In this example, SevenNet and SevenNet-0 were used to calculate the mean nearest-neighbour distance and lattice parameter c for 9 crystals of space group R3 that contain fluorine, and the results are collected in the table below. Unlike the other columns, the mean atomic mass comes from the formula alone, not from the calculations.

```
crystal         mean nearest-neighbour distance (Å)  mean atomic mass (u)    c (Å)
CsNaPb2F6                                     2.496                  68.4  16.9009
CsInPb2F6                                     2.496                  77.6  16.4088
CsTlPb2F6                                     2.510                  86.6  16.3791
NaTeH6O6F                                     1.202                  18.1  13.5107
NaH6SeO6F                                     1.190                  14.9  13.2240
Ba3Mg2HgB3O9F3                                1.767                  42.6  13.1234
Ba3Mg2CdB3O9F3                                1.776                  38.4  12.8508
Ba3Mg2ZnB3O9F3                                1.768                  36.2  12.7624
Ba3CaMg2B3O9F3                                1.777                  35.0  12.7026
```

Next, compare mean atomic mass and mean nearest-neighbour distance. In this table, a higher mean atomic mass usually goes along with a larger mean nearest-neighbour distance. Looking closely, Ba3Mg2HgB3O9F3 and Ba3CaMg2B3O9F3 do not fit the pattern. The mean atomic mass is 42.6 u for Ba3Mg2HgB3O9F3 and 35.0 u for Ba3CaMg2B3O9F3, while the mean nearest-neighbour distance is 1.767 Å for Ba3Mg2HgB3O9F3 and 1.777 Å for Ba3CaMg2B3O9F3, so the mean nearest-neighbour distance of Ba3Mg2HgB3O9F3 is smaller.

The largest mean nearest-neighbour distance belongs to CsTlPb2F6, at 2.510 Å. At the other end sits NaH6SeO6F, whose mean nearest-neighbour distance of 1.190 Å is the smallest in the table. Here is a series in which only one element moves down its group: Ba3Mg2ZnB3O9F3 1.768 Å, Ba3Mg2CdB3O9F3 1.776 Å, Ba3Mg2HgB3O9F3 1.767 Å. The mean nearest-neighbour distance neither rises nor falls all the way through.